## Computed ionisation energy, band gap, electron affinity and mean nearest-neighbour distance of films that contain gallium

Below are ionisation energy, band gap, electron affinity and mean nearest-neighbour distance of 15 films that contain gallium, calculated with PBEsol using VASP.

| crystal | crystal structure | film | ionisation energy (eV) | band gap (eV) | electron affinity (eV) | mean nearest-neighbour distance (Å) |
|---|---|---|---|---|---|---|
| AlGaIn3P5(010) | Imm2 | 6.0 Å | 5.2 | 0.25 | 4.946 | 2.43 |
| Al2GaP2N(100) | Imm2 | 5.4 Å | 5.1 | 0.21 | 4.877 | 2.12 |
| GaIn4As3P2(11-20) | R3m | 6.3 Å | 5.1 | 0.42 | 4.654 | 2.53 |
| Ga2AsP(100) | P-4m2 | 9.8 Å | 5.0 | 0.69 | 4.347 | 2.37 |
| Al2GaSbAs2(11-20) | P3m1 | 8.3 Å | 5.0 | 0.81 | 4.219 | 2.48 |
| Al2GaSb3(11-20) | – | 9 Å, Sb at the surface | 4.8 | 0.61 | 4.165 | 2.65 |
| GaInAsP(010) | Pm | 10.2 Å | 5.1 | 0.93 | 4.139 | 2.42 |
| GaInAs2(100) | – | 12 Å, As at the surface | 5.0 | 0.90 | 4.107 | 2.48 |
| Ga3SbAs2(100) | Imm2 | 8.2 Å | 4.8 | 0.79 | 4.026 | 2.47 |
| AlGaPN(11-20) | P3m1 | 8.6 Å | 5.0 | 1.07 | 3.920 | 2.00 |
| AlGaO3(100) | C2/m | 17.7 Å | 7.1 | 3.23 | 3.889 | 1.81 |
| Ga5As3P2(100) | Imm2 | 3.9 Å | 5.3 | 1.62 | 3.732 | 2.33 |
| AlGa2N3(010) | Immm | 8.3 Å | 4.6 | 0.91 | 3.675 | 2.05 |
| Al2GaB3N6(10-10) | P31m | 12.8 Å | 4.9 | 2.43 | 2.478 | 1.61 |
| Sc2AlGaN4(11-20) | P3m1 | 6.6 Å | 4.6 | 2.23 | 2.330 | 1.92 |

Crystals with a larger mean nearest-neighbour distance mostly have a smaller band gap. Compare GaInAs2(100) with Al2GaP2N(100). GaInAs2(100) has the larger mean nearest-neighbour distance, 2.48 Å against 2.12 Å, and still its band gap of 0.90 eV is larger than the 0.21 eV of Al2GaP2N(100).